### Computed volume per atom and density for crystals that contain silver

Calculations with PBE in the unnamed code supply the volume per atom and density of 9 crystals that contain silver, which the following table sets side by side. The mean atomic mass does not come from the calculations. It follows directly from the chemical formula.

\begin{tabular}{lrrrr}
\hline
crystal & structure & mean atomic mass (u) & volume per atom (Å³) & density (g/cm³) \\
\hline
Rb3Ag & Cu3Au type & 91.07 & 57.8 & 2.618 \\
AgI3 & P6\_3/mmc & 122.14 & 37.4 & 5.417 \\
AgInTe2 & I-42d & 119.47 & 35.1 & 5.656 \\
GaAg3S2 & P6/mmm & 76.24 & 32.5 & 3.901 \\
InAg9Te8Se2 & P1 & 113.22 & 25.5 & 7.384 \\
AgPdCl3 & P6\_3/mmc & 64.13 & 23.9 & 4.455 \\
Zn2Tl2Ag & I4/mmm & 129.48 & 23.7 & 9.071 \\
Zn2Ag3 & Pm-3m & 90.87 & 22.9 & 6.578 \\
AgAs2 & P6/mmm & 85.90 & 19.5 & 7.323 \\
\hline
\end{tabular}

The table shows an opposing tendency: a higher density usually goes with a smaller volume per atom. With a density of 5.417 g/cm³, AgI3 outranks GaAg3S2 at 3.901 g/cm³. Its volume per atom, however, comes out larger: 37.4 Å³ for AgI3 against 32.5 Å³ for GaAg3S2. Why is AgI3 denser than GaAg3S2 when its volume per atom is larger? Its average atomic mass of 122.14 u outweighs the 76.24 u of GaAg3S2, and since density is mean atomic mass divided by volume per atom, this accounts for it. The volume per atom ranges from 19.5 Å³ for AgAs2 up to 57.8 Å³ for Rb3Ag.